### Crystals of two elements: volume per atom, density of states near the Fermi level and density

Calculations with LAK in VASP 6.6.1 gave the volume per atom, density of states near the Fermi level and density listed here. The table holds 11 crystals of two elements. The mean atomic mass does not depend on the method. It follows from the formula.

```
crystal	structure	volume per atom (Å³)	mean atomic mass (u)	DOS within 0.2 eV of the Fermi level (states/eV per atom)	density (g/cm³)
GeSn	Fmmm	25.3	95.7	0.367	6.29
CaRh2	cubic Laves	18.6	82.0	0.986	7.32
TiPd	CsCl type	16.5	77.1	1.458	7.75
WMo3	P4/mmm	16.3	117.9	0.477	12.03
GdN	rock salt	15.9	85.6	0.019	8.97
Al3W	I4/mmm	15.1	66.2	0.584	7.28
TiSi2	Fddd	14.1	34.7	0.335	4.08
SbO2	fluorite	12.2	51.3	0.479	6.97
Ni3Si2	P-6m2	12.2	46.4	0.437	6.34
LaB6	Pm-3m	10.4	29.1	0.126	4.67
HfH2	I4/mmm	8.8	60.2	0.176	11.36
```

Sort the crystals by mean atomic mass. The volume per atom then mostly rises along the list. So a higher mean atomic mass tends to go with a larger volume per atom. Compare HfH2 with TiSi2. HfH2 has the higher mean atomic mass: 60.2 u against 34.7 u. Its volume per atom is smaller, though: 8.8 Å³ against 14.1 Å³. A further exception is WMo3 compared with CaRh2. WMo3 has a higher mean atomic mass (117.9 u vs. 82.0 u), but its volume per atom is smaller (16.3 Å³ vs. 18.6 Å³). The largest volume per atom in the table belongs to GeSn. The smallest belongs to HfH2.